# Sulfur vacancies in crystals that contain sulfur and their defect formation energy and outward shift of the neighbours

The table below lists defect formation energy and outward shift of the neighbours for 18 sulfur vacancies in crystals that contain sulfur. All values are calculated, using PET-OMat-S in UPET 0.3.1.

```
crystal	crystal structure	defect	defect formation energy (eV)	mean outward shift of neighbours (Å)
TiS	WC type	S vacancy, cell of 35 atoms	1.03	0.02
TaAgS3	Cmcm	S vacancy (10-fold site), cell of 29 atoms	1.05	-0.19
Ti3SeS5	–	S vacancy (site 2 of 5), sheet, cell of 26 atoms	1.76	0.33
Zn5CdSeS5	P3m1	S vacancy (site 5 of 5), cell of 35 atoms	1.93	-0.27
CdZnS2	P3m1	S vacancy (next to 3 Cd and 1 Zn), cell of 35 atoms	1.97	-0.26
SnPb3S4	Cmmm	S vacancy (next to 5 Pb and 1 Sn), cell of 31 atoms	2.07	-0.10
Pb2SeS	R-3m	S vacancy, +1.5% biaxial strain in the (0001) plane, cell of 27 atoms	2.10	-0.03
PbS	rock salt	S vacancy, cell of 31 atoms	2.18	-0.06
Ta5AuS	F-43m	S vacancy, cell of 27 atoms	2.38	-0.17
Co3Sn2S2	R-3m	S vacancy, cell of 27 atoms	2.38	0.01
Na3AuS2	R-3c	S vacancy, cell of 23 atoms	2.50	-1.98
ZnCd6S7	R3	S vacancy (site 1 of 3), cell of 27 atoms	2.55	-0.21
Ga2SeS	–	S vacancy, sheet, cell of 31 atoms	2.61	-0.24
Mg4ZnS5	C2/m	S vacancy (next to 5 Mg and 1 Zn), cell of 29 atoms	3.12	-0.10
W2MoSe2S4	–	S vacancy (site 2 of 4), sheet, cell of 26 atoms	3.14	0.00
Hf3Te2Se2S2	–	S vacancy, sheet, cell of 26 atoms	3.25	0.36
Zn5CdS6	P3m1	S vacancy (site 1 of 6), cell of 35 atoms	3.67	-0.20
LiNbS2	P6_3/mmc	S vacancy, cell of 31 atoms	3.85	0.03
```

The largest outward shift of the neighbours in the table belongs to the S vacancy in Hf3Te2Se2S2 (0.36 Å). The smallest belongs to the S vacancy in Na3AuS2 (−1.98 Å). There is no clear trend between outward shift of the neighbours and defect formation energy in these crystals. These are neutral defects. Their energies count atoms as exchanged with the pure elements.